The following table contains calculated maximum zone-centre phonon frequency without LO shift and density for 10 crystals of space group P-6m2. The calculations were done with PET-OMAD-S in UPET 0.3.1. I derived the mean atomic mass from the chemical formula, not from the calculations.

```
crystal    max. phonon at Γ, no LO shift (cm⁻¹)  mean atomic mass (u)  density (g/cm³)
ZnSiN2                                    642.1                  30.4             5.06
ZrTiSi2                                   403.6                  48.8             4.64
ZrNbN2                                    636.6                  53.0             7.98
GaAg2Si2B                                 518.1                  58.7             6.06
Zn2PI                                     235.3                  72.2             5.85
Zn2AsI                                    192.6                  83.1             6.34
Ba2Ag2CS                                  237.6                  89.1             6.42
Zn2SbI                                    152.9                  94.9             6.44
ZrTaCu2                                   211.7                  99.8            10.46
PtRu5                                     264.3                 116.7            14.27
```

In general, the mean atomic mass is lower where the maximum zone-centre phonon frequency without LO shift is higher, though not in every case. For PtRu5 and Zn2AsI, the trend is reversed: PtRu5 has the higher maximum zone-centre phonon frequency without LO shift of the two (264.3 cm⁻¹ and 192.6 cm⁻¹), but the mean atomic mass of PtRu5 (116.7 u) is higher than that of Zn2AsI (83.1 u). I obtain the highest maximum zone-centre phonon frequency without LO shift for ZnSiN2, with 642.1 cm⁻¹, and the lowest for Zn2SbI, with 152.9 cm⁻¹.